Calculations with r2SCAN+rVV10, run in VASP 6.6.1, supply the densities of states near the Fermi level of the 7 crystals of space group P4/mmm in the table. All calculations start from structures that r2SCAN had already relaxed. The mean atomic mass does not come from the calculations but follows directly from the formula.

```
crystal	DOS within 0.2 eV of the Fermi level (states/eV per atom)	mean atomic mass (u)
Sr2ZrTaO6	0.19	54.3
Ca2ZrTaO6	0.19	44.8
Ba2ZrTaO6	0.20	64.3
RbSr3AsSe2	0.21	83.0
ZrTaB2	0.30	73.4
InAg	0.32	111.3
TlCu4Se3	0.37	86.9
```

Averaged over the 3 crystals that contain oxygen, the density of states near the Fermi level comes to 0.19 states/eV per atom, compared with 0.30 states/eV per atom for the rest. The mean atomic mass and the density of states near the Fermi level mostly rise together in this table. Compare RbSr3AsSe2 with ZrTaB2: the mean atomic mass of RbSr3AsSe2, 83.0 u, exceeds that of ZrTaB2, 73.4 u, yet the density of states near the Fermi level of RbSr3AsSe2, 0.21 states/eV per atom, is lower than the 0.30 states/eV per atom of ZrTaB2.